For 9 crystals of space group Amm2 that contain sulfur I computed the minimum direct gap, density and effective hole mass using PBEsol as implemented in VASP 6.6.1. The values are collected below.

| crystal | minimum direct gap (eV) | density (g/cm³) | hole mass (mₑ) |
|---|---|---|---|
| Na2LiS3 | 1.574 | 2.1 | 0.85 |
| Mg4Te2SeS | 1.711 | 3.4 | 0.44 |
| NaLiTa2S6 | 1.512 | 3.4 | 0.97 |
| Cd2SeSO8 | 2.454 | 4.7 | 1.58 |
| KYHf2S6 | 1.237 | 4.7 | 0.81 |
| Ag5S4NCl2 | 0.824 | 5.5 | 0.79 |
| HfTiPb2S6 | 0.949 | 5.9 | 0.59 |
| ZrHf3S8 | 0.677 | 6.2 | 0.35 |
| Ge2Pb4TeSe4S | 0.497 | 7.4 | 0.21 |

In this set the density is lowest for Na2LiS3 (2.1 g/cm³) and highest for Ge2Pb4TeSe4S (7.4 g/cm³). On the whole, the density is lower where the minimum direct gap is larger. Cd2SeSO8 does not fit this: its minimum direct gap is larger than that of Na2LiS3 (2.454 eV against 1.574 eV), yet its density is higher (4.7 g/cm³ against 2.1 g/cm³).